Using VASP and MS1, the density and density of states near the Fermi level were calculated for 10 crystals that contain copper, as listed in the table below.

```
crystal,density (g/cm³),DOS within 0.2 eV of the Fermi level (states/eV per atom)
CuPd (CsCl type),10.86,1.023
Cu2Ru (Immm),10.38,1.030
Al2CuIr (Heusler),9.70,0.352
Cu2Sn (P4/nmm),8.87,0.304
Cu2Rh (Immm),10.42,1.038
Cu2Ag (Immm),9.84,0.271
InCu2 (P4/nmm),8.85,0.364
Ti2CuMo (P4/mmm),7.03,0.974
AlCu3 (Fm-3m),7.55,0.259
Al3Cu2Ru (P4/mmm),6.55,0.185
```

Crystals with a higher density mostly have a higher density of states near the Fermi level as well. It does not hold for Cu2Ag and Ti2CuMo. Here the crystal with the higher density, Cu2Ag (9.84 g/cm³ against 7.03 g/cm³), is also the one whose density of states near the Fermi level is lower (0.271 states/eV per atom against 0.974 states/eV per atom). CuPd has the highest density in the table, at 10.86 g/cm³, and Al3Cu2Ru the lowest, at 6.55 g/cm³. On average, the density comes to 7.93 g/cm³ for the 3 crystals that contain aluminium and to 9.46 g/cm³ for the remaining ones.